Here are 7 films with (0001) faces that contain germanium, each with its ionisation energy, minimum direct gap and electron affinity. The numbers come from calculations with PBE, run in VASP 6.6.1.

```
crystal           crystal structure                    film  ionisation energy (eV)  minimum direct gap (eV)  electron affinity (eV)
GeO2(0001)                   P3_121                  11.6 Å                    8.31                    3.511                    5.04
Ge3N4(0001)                       –   8 Å, N at the surface                    5.92                    0.685                    5.24
MgGeO3(0001)                    R-3                  13.9 Å                    5.78                    3.728                    2.16
Ge15P2N18(0001)                   –   8 Å, P at the surface                    5.73                    0.958                    4.77
Ge15As2N18(0001)                  –  8 Å, As at the surface                    5.51                    0.952                    4.59
Ge(0001)                   P6_3/mmc         6.6 Å, H-capped                    4.65                    0.552                    4.10
TiGe(0001)                 P6_3/mmc                   7.6 Å                    4.59                    0.436                    4.42
```

At the top of the minimum direct gap scale sits MgGeO3(0001), with 3.728 eV. At the bottom sits TiGe(0001), with 0.436 eV. In most cases, the crystals with the higher ionisation energy also show the larger minimum direct gap. Ge3N4(0001) and Ge15P2N18(0001) go against this tendency. Ge3N4(0001) has the higher ionisation energy, 5.92 eV against 5.73 eV. Yet its minimum direct gap is smaller, 0.685 eV against 0.958 eV.